Below are 6 crystals of space group R-3m. Their lattice parameter a, Fermi velocity and density come from calculations with MS0, run in VASP. Keep in mind that the mean atomic mass is fixed by the formula. It is not an outcome of the calculations.

| crystal | a (Å) | mean atomic mass (u) | mean Fermi velocity (×10⁵ m/s) | density (g/cm³) |
|---|---|---|---|---|
| GaIr | 2.8187 | 130.97 | 6.821 | 15.6 |
| Lu2C | 3.4977 | 120.65 | 2.034 | 9.8 |
| LuZrN2 | 3.2758 | 73.55 | 8.463 | 9.7 |
| LaZrN2 | 3.3796 | 64.54 | 7.550 | 7.4 |
| YZrN2 | 3.3236 | 52.04 | 8.434 | 6.6 |
| Y2C | 3.6307 | 63.27 | 1.990 | 4.5 |

For the Fermi velocity, the two ends of the range are LuZrN2 and Y2C. LuZrN2 sits at the top with 8.463 ×10⁵ m/s, and Y2C sits at the bottom with 1.990 ×10⁵ m/s. On the whole, a larger lattice parameter a goes with a lower Fermi velocity in this table. A few crystals may not follow this. The tendency does not hold everywhere. Take YZrN2 and GaIr. The lattice parameter a of YZrN2 is 3.3236 Å and that of GaIr is 2.8187 Å, so YZrN2 has the larger lattice parameter a. Even so, the Fermi velocity of YZrN2 is higher than that of GaIr, 8.434 ×10⁵ m/s compared with 6.821 ×10⁵ m/s. It helps to look at a subset. Among the crystals, 3 contain zirconium. Their mean Fermi velocity is 8.149 ×10⁵ m/s, against 3.615 ×10⁵ m/s for the remaining ones.